This section reports the volume per atom and density of 11 crystals that contain fluorine. The values were calculated with SevenNet 0.13.0, using SevenNet-l3i5+D3(BJ). The mean atomic mass in the table is not a calculated result but follows from the chemical formula.

```
crystal	structure	mean atomic mass (u)	volume per atom (Å³)	density (g/cm³)
ZnBe2F6	C222	21.9	15.01	2.426
Cs2ClF	P4/mmm	80.1	35.86	3.707
GdScF6	P-3m1	39.5	13.88	4.729
Y2ScInF12	I-42m	35.3	19.26	3.048
HfI2F2	Cmmm	94.1	31.12	5.019
ZrF4	Ccce	33.4	12.54	4.429
CsRbNaScF6	F-43m	40.0	16.85	3.945
Zn2BeF6	C222	28.2	18.72	2.501
SnH4N2F2	C2/m	21.0	9.50	3.666
HgF2	fluorite	79.5	14.72	8.973
SnH22C16Br6N2F2	P-1	17.9	11.98	2.484
```

The lowest density was calculated for ZnBe2F6, 2.426 g/cm³, whereas HgF2 reaches the highest density in the set, 8.973 g/cm³. The densities roughly follow the mean atomic masses, with the higher densities found mostly among the crystals of higher mean atomic mass. A counterexample is Cs2ClF, whose mean atomic mass (80.1 u) is higher than that of GdScF6 (39.5 u) but whose density (3.707 g/cm³) is lower than the value for GdScF6 (4.729 g/cm³). Heavier atoms are found in Cs2ClF than in GdScF6, yet Cs2ClF has the lower density. The cause is the volume per atom, which is 35.86 Å³ for Cs2ClF and 13.88 Å³ for GdScF6.